**Formation energy and band gap across crystals that contain sodium**

For 7 crystals that contain sodium we calculated the formation energy and band gap with LDA in the unnamed code, and the table collects those values. You get the mean atomic mass straight from the formula, so it isn't a calculated result.

| crystal | structure | mean atomic mass (u) | formation energy (eV/atom) | band gap (eV) |
|---|---|---|---|---|
| NaLaZr2O6 | Cm | 44.0 | −3.47 | 3.337 |
| NaLaZr2O6 | Fm-3m | 44.0 | −3.36 | 2.628 |
| NaTaO3 | cubic perovskite | 50.4 | −2.92 | 2.281 |
| NaNbO3 | cubic perovskite | 32.8 | −2.78 | 1.663 |
| Na2Ga3 | I4/mmm | 51.0 | −0.11 | 0.000 |
| NaSbO3 | cubic perovskite | 38.5 | −1.74 | 0.000 |
| KNa3Ga6 | I4mm | 52.6 | −0.12 | 0.000 |

Among these crystals, Na2Ga3 has the highest formation energy, −0.11 eV/atom, while NaLaZr2O6 (Cm) has the lowest, −3.47 eV/atom. There's a tendency here in the other direction. Where the formation energy is higher, the band gap is usually smaller.